Computed shear modulus, lattice parameter c, Poisson's ratio and density of crystals of space group P6_222

For 6 crystals of space group P6_222, the table gives the shear modulus, lattice parameter c, Poisson's ratio and density. The values come from calculations with PBE, carried out in the unnamed plane-wave code.

| crystal | shear modulus (GPa) | c (Å) | Poisson's ratio | density (g/cm³) |
|---|---|---|---|---|
| VSi2 | 148 | 6.3633 | 0.17 | 4.642 |
| NbSi2 | 141 | 6.6113 | 0.18 | 5.598 |
| NbGe2 | 107 | 6.8323 | 0.20 | 8.011 |
| NbPb2 | 44 | 7.6880 | 0.28 | 11.849 |
| MoPb2 | 37 | 7.6220 | 0.31 | 12.451 |
| ZnTe | 26 | 9.7629 | 0.27 | 6.019 |

- Crystals with a larger lattice parameter c tend to have a lower shear modulus.
- The tendency does not hold for NbPb2 and MoPb2. Although the lattice parameter c is larger for NbPb2, at 7.6880 Å compared with 7.6220 Å, its shear modulus of 44 GPa is higher than the 37 GPa of MoPb2.
- At 148 GPa, the shear modulus of VSi2 is the highest in the table. At the other end stands ZnTe, with 26 GPa.